Selected crystals of space group P-6m2 that contain oxygen and their calculated formation energy and lattice parameter c

Listed below are 8 crystals of space group P-6m2 that contain oxygen together with their formation energy and lattice parameter c. These quantities were computed with LAK, and the calculations were run in VASP 6.6.1.

```
crystal,formation energy (eV/atom),c (Å)
SrPt2PbO6,-1.29,5.5779
SrHf2PbO6,-2.86,5.5171
SrSn2PbO6,-1.82,5.4547
SrIr2PbO6,-1.38,5.1323
SrTi2PbO6,-2.80,5.0898
KBaGeO3F,-2.38,4.8731
KSrGeO3F,-2.39,4.6098
KCdGeO3F,-1.70,4.2844
```

Among the crystals in the table, SrPt2PbO6 has the highest formation energy, at −1.29 eV/atom, and SrHf2PbO6 has the lowest formation energy, at −2.86 eV/atom. No evident connection between the formation energy and the lattice parameter c can be discerned in these data.